**Results for point defects in crystals that contain zirconium: change in volume per atom and distance to the site's neighbours**

Calculated values of change in volume per atom and distance to the site's neighbours follow for 11 point defects in crystals that contain zirconium. Method: PET-OMAD-S. Program: UPET.

```
crystal    crystal structure                                          defect  change in volume (%)  mean distance to neighbours (Å)
ZrN                rock salt                                         3.7% Li                -0.505                           2.2830
Zr3Mo3Si2                R32  25% Zn, −2% biaxial strain in the (0001) plane                 0.515                           2.8676
ZrCo2            cubic Laves                      Nb-doped, cell of 24 atoms                -0.844                           2.8144
Zr2Si                 I4/mcm                      As-doped, cell of 24 atoms                 0.291                           2.7935
ZrTiN2                P4/mmm                                         6.25% O                 0.329                           2.3178
ZrHfAl6                 I4mm                                          20% Sc                 0.173                           2.8788
ZrTiSiGe                  Pm                                          25% Al                 1.375                           2.7037
Zr5Sb4              P6_3/mcm                                          10% Hf                -0.184                           2.9708
ZrV2             cubic Laves                                        12.5% Ti                -1.228                           2.9837
Zr2TaNbN4               Pmm2                                          25% Sc                -0.952                           2.2489
ZrB2                  P6/mmm                       W-doped, cell of 24 atoms                -2.345                           2.4773
```

Knowing the distance to the site's neighbours of a crystal in this table does not help predict its change in volume per atom.